This entry collects the distance to the site's neighbours and change in volume per atom of 12 point defects in crystals that contain niobium. The values are results of PBE calculations performed with GPAW 26.7.0.

| crystal | crystal structure | defect | mean distance to neighbours (Å) | change in volume (%) |
|---|---|---|---|---|
| Zr3Ti4NbN8 | Pm | 12.5% S | 2.4994 | 7.0 |
| NbH2 | fluorite | F-doped, cell of 24 atoms | 2.2108 | 4.7 |
| NbSiC2 | P3m1 | P-doped, cell of 36 atoms | 2.2491 | 2.9 |
| Nb5Ge3 | I4/mcm | 8.33% Bi | 2.8123 | 2.2 |
| TiNbN2 | Pmm2 | 25% C | 2.2144 | 2.0 |
| NbReSi | P-62m | 11.1% Ge | 2.5806 | 1.4 |
| TaNb2P3 | Fdd2 | 16.7% Zr | 2.5933 | 0.9 |
| TaNb5N6 | Pmm2 | 10% Hf | 2.2687 | 0.8 |
| HfTaNbC3 | I4mm | 6.67% B | 2.2909 | 0.6 |
| NbN | WC type | 12.5% C, −0.5% biaxial strain in the (0001) plane | 2.2232 | -0.1 |
| NbGa3 | I4/mmm | 20% Mo | 2.8280 | -0.8 |
| TiNbAlC | P-6m2 | 25% N | 2.1368 | -0.9 |

The values of change in volume per atom lie between -0.9 %, found for TiNbAlC with 25% N, and 7.0 %, found for Zr3Ti4NbN8 with 12.5% S. Within this set of crystals, the distance to the site's neighbours shows no evident dependence on the change in volume per atom.